Here we list 17 crystals of three elements together with their band gaps. The values are results of HSE06 calculations that we run in PySCF. A relaxation with PBE+D3(BJ) provides the crystal structures for these calculations. The formula gives the mean atomic mass, so no calculation enters it.

```
crystal	band gap (eV)	mean atomic mass (u)
BiSbI6 (R3)	2.745	136.5
WTeSe (P-6m2)	1.085	130.1
CdHgBr4 (P-4m2)	2.646	105.4
Hf2SeS3 (P3m1)	1.262	88.7
HfPtS4 (P2/m)	1.369	83.6
SnSeS (Cc)	2.004	76.6
CdBrCl (Pmm2)	3.419	75.9
HfSnS4 (P2/m)	0.503	70.9
ZrPtS4 (P2/m)	1.282	69.1
MoSeS (P-6m2)	1.045	69.0
Al2TeSe (P-6m2)	1.393	65.1
Al2TeSe (R3m)	1.564	65.1
SiPI (Ima2)	0.696	62.0
TiPtS4 (P2/m)	0.879	61.9
SiPBr (Ima2)	1.613	46.3
KNbCl6 (F-43m)	3.045	43.1
SiPCl (Ima2)	2.150	31.5
```

The band gap ranges from 0.503 eV for HfSnS4 to 3.419 eV for CdBrCl. The band gap does not follow the mean atomic mass in any clear way here.